**A comparison of point defects in crystals that contain chlorine by gap between filled and empty levels, maximum atomic spin moment and outward shift of the neighbours**

The table below lists the gap between filled and empty levels, maximum atomic spin moment and outward shift of the neighbours of 8 point defects in crystals that contain chlorine, all of which I calculated with rev-vdW-DF2 in VASP 6.6.1.

| crystal | crystal structure | defect | gap between filled and empty levels (eV) | max. spin moment of an atom (μB) | mean outward shift of neighbours (Å) |
|---|---|---|---|---|---|
| Tl4CdCl4O | I4/mmm | Tl vacancy, cell of 29 atoms | 0.1 | 0.20 | 0.24 |
| Ag2ReCl6 | R-3 | Ag vacancy, cell of 35 atoms | 0.0 | 2.08 | -0.08 |
| BiSCl | Pnma | Bi vacancy, cell of 23 atoms | 0.2 | 0.18 | -0.51 |
| TaI2Cl2 | Immm | I vacancy (site 2 of 2), cell of 29 atoms | 0.2 | 0.22 | 0.09 |
| ScAlCl6 | R3 | Cl-on-Al antisite, cell of 32 atoms | 0.4 | 0.49 | 0.27 |
| CrCl3 | P3_212 | Cr vacancy (site 1 of 2), cell of 23 atoms | 0.0 | 2.82 | 0.08 |
| BeCl2 | Ibam | Be vacancy, cell of 29 atoms | 0.4 | 0.37 | -0.05 |
| MgCl2 | CdI2 type | Mg vacancy, cell of 26 atoms | 0.0 | 0.22 | 0.06 |

I found the largest outward shift of the neighbours for the Cl-on-Al antisite in ScAlCl6, at 0.27 Å, while the smallest belongs to the Bi vacancy in BiSCl, at -0.51 Å. For these crystals, knowing the gap between filled and empty levels does not tell me much about the outward shift of the neighbours.